Results for crystals that contain tantalum: formation energy and density

In SevenNet 0.13.0, we ran SevenNet-0 calculations on 11 crystals that contain tantalum. The table holds the resulting formation energy and density.

| crystal | structure | formation energy (eV/atom) | density (g/cm³) |
|---|---|---|---|
| TaAgPt3 | Cm | -0.4271 | 17.843 |
| TaWMo2 | Cmm2 | -0.1392 | 13.992 |
| TaMnAlPt | F-43m | -0.5990 | 12.917 |
| TaCo2Mo | Pmmm | -0.0541 | 12.107 |
| TaMoCN | R3m | -0.5085 | 11.564 |
| TaNbMn4 | F-43m | -0.2270 | 10.283 |
| CsLiTa2O6 | P4/mmm | -2.4866 | 7.448 |
| YTaO4 | P2_1/c | -3.2847 | 7.199 |
| Cs2YTa2O8 | P4/mmm | -2.5493 | 6.032 |
| Mg4Ta2O9 | P-3c1 | -2.8731 | 5.995 |
| Sr3Ta2O8 | R-3m | -2.9966 | 5.886 |

The highest formation energy in the table belongs to TaCo2Mo and the lowest formation energy to YTaO4. On the whole, the density rises with the formation energy: where the formation energy is higher, the density is mostly higher too.

One exception is TaCo2Mo, whose formation energy of -0.0541 eV/atom is higher than the -0.4271 eV/atom of TaAgPt3, whilst its density, 12.107 g/cm³, is lower than 17.843 g/cm³. Among the crystals in the table, 5 contain oxygen. Their mean formation energy is -2.8381 eV/atom, compared with -0.3258 eV/atom for all others.